The table below lists the formation energies of 13 crystals that contain germanium, as calculated with r2SCAN in the unnamed plane-wave code. The mean atomic mass listed in the table is not a result of the calculations but follows directly from the chemical formula.

| crystal | formation energy (eV/atom) | mean atomic mass (u) |
|---|---|---|
| HfGeO4 (I4_1/a) | -2.828 | 52.5 |
| ZnCdGeO4 (Pmma) | -1.546 | 44.9 |
| Zn2Cd2GePbO8 (Pmm2) | -1.386 | 54.5 |
| Ti2Pt2SiGe (R3m) | -1.022 | 97.8 |
| Zr2Ti2SiGe (Amm2) | -0.695 | 63.1 |
| Ti4Si3Ge (P2/m) | -0.515 | 43.5 |
| Ti2SiGe (Pmmm) | -0.493 | 49.1 |
| CaSiGe (R3m) | -0.484 | 46.9 |
| Li3CoNi5Ge3 (Imm2) | -0.284 | 49.3 |
| MgCo6Ge6 (P6/mmm) | -0.096 | 62.6 |
| Si5GeC4 (P3m1) | -0.041 | 26.1 |
| Si3Ge4Sn (I-42m) | 0.041 | 61.7 |
| GePb2C (Pmn2_1) | 0.887 | 124.8 |

No clear relation between mean atomic mass and formation energy is apparent in this table.